# A table of crystals that contain chlorine: maximum atomic spin moment and band gap

Using RPBE in SIESTA, we calculated the maximum atomic spin moment and band gap of 7 crystals that contain chlorine, and the results are collected in the table below. Before any of these values were calculated, the structures were relaxed using PBE. The figure for mean atomic mass is no product of the calculations: the formula fixes it.

\begin{tabular}{lrrr}
\hline
crystal & max. spin moment of an atom (μB) & band gap (eV) & mean atomic mass (u) \\
\hline
Mn2In2N3Cl3 (P-6m2) & 4.042 & 0.0 & 49 \\
Sc2Mn2N3Cl3 (P-6m2) & 3.997 & 0.0 & 35 \\
La2Mn2N3Cl3 (P-6m2) & 4.372 & 0.0 & 54 \\
K2ReI4Cl2 (I4/mmm) & 2.271 & 0.7 & 94 \\
K2ReI3Cl3 (Fmm2) & 2.260 & 0.8 & 83 \\
K2ReICl5 (I4mm) & 2.235 & 1.1 & 63 \\
K2ReCl6 (Fm-3m) & 2.220 & 1.1 & 53 \\
\hline
\end{tabular}

La2Mn2N3Cl3 has the largest maximum atomic spin moment in the table, 4.372 μB, and K2ReCl6 the smallest maximum atomic spin moment, 2.220 μB. A larger band gap tends to go with a smaller maximum atomic spin moment in this table.